For 10 films that contain silicon, the table gives the mean nearest-neighbour distance and density of states near the Fermi level as calculated with r2SCAN in the unnamed plane-wave code.

```
crystal           crystal structure                    film  mean nearest-neighbour distance (Å)  DOS within 0.2 eV of the Fermi level (states/eV per atom)
Ti3MoSi2C6(100)                  C2                   4.8 Å                                1.864                                                       0.27
Si4C(010)                      C2/m                   3.5 Å                                1.920                                                       0.19
Si13Sn2C5(11-20)                  –  8 Å, Sn at the surface                                2.017                                                       0.28
CoNi2Si6(100)                I4/mmm                   3.8 Å                                2.249                                                       0.45
NiPtSi2(010)                 Pmc2_1                   5.7 Å                                2.298                                                       0.57
HfNi2Si2(100)                I4/mmm                   3.7 Å                                2.306                                                       0.50
Pt2Si3(0001)               P6_3/mmc                  12.1 Å                                2.430                                                       0.29
Pd2SiGe(010)                 Pmc2_1                  12.5 Å                                2.440                                                       0.40
VSi2(11-20)                  P6_222                   7.5 Å                                2.447                                                       0.60
TiNbSi4(010)                   Amm2                   5.3 Å                                2.477                                                       0.60
```

A higher density of states near the Fermi level mostly goes with a larger mean nearest-neighbour distance. NiPtSi2(010) runs against this tendency: its density of states near the Fermi level is higher than that of Pd2SiGe(010) (0.57 states/eV per atom vs. 0.40 states/eV per atom), but its mean nearest-neighbour distance is smaller (2.298 Å vs. 2.440 Å).